Density of states near the Fermi level and formation energy across crystals of space group P-3m1

Here we give the density of states near the Fermi level and formation energy for 20 crystals of space group P-3m1. These are calculated values, obtained with r2SCAN in GPAW.

```
crystal   DOS within 0.2 eV of the Fermi level (states/eV per atom)  formation energy (eV/atom)
Al3AsP2                                                        0.25                      -0.344
IrMo                                                           0.87                       0.116
Ta2WC3                                                         0.36                      -0.408
VMo3N4                                                         0.40                      -0.679
TiTa2C3                                                        0.29                      -0.872
CaSn2Sb2                                                       0.51                      -0.238
SrSi2Ge2                                                       0.22                      -0.128
PdIr5                                                          0.98                       0.039
Y2SbTe2S                                                       0.54                      -1.187
ZrTi2N3                                                        0.36                      -1.888
Zn3P2                                                          0.15                      -0.143
Ta2MoC3                                                        0.41                      -0.446
Y2NbTe2S                                                       0.72                      -1.171
Hf2NbO6                                                        0.68                      -3.312
Ga3Pt2                                                         0.23                      -0.665
Zr2Nb4C3                                                       0.76                      -0.630
Ti2Nb4C3                                                       0.81                      -0.653
ZrTa2C3                                                        0.27                      -0.879
HfTa2C3                                                        0.25                      -0.896
Cu3AuSn4                                                       0.31                      -0.038
```

Knowing the density of states near the Fermi level of a crystal in this set tells us little about its formation energy. Replacing one element by the member below it in the same group lowers the density of states near the Fermi level at every step: TiTa2C3 0.29 states/eV per atom, ZrTa2C3 0.27 states/eV per atom, HfTa2C3 0.25 states/eV per atom. Mean density of states near the Fermi level: 0.74 states/eV per atom for the 4 crystals that contain niobium, 0.40 states/eV per atom for all others. Zn3P2 and PdIr5 mark the lower and upper limits of the density of states near the Fermi level, with 0.15 states/eV per atom and 0.98 states/eV per atom respectively.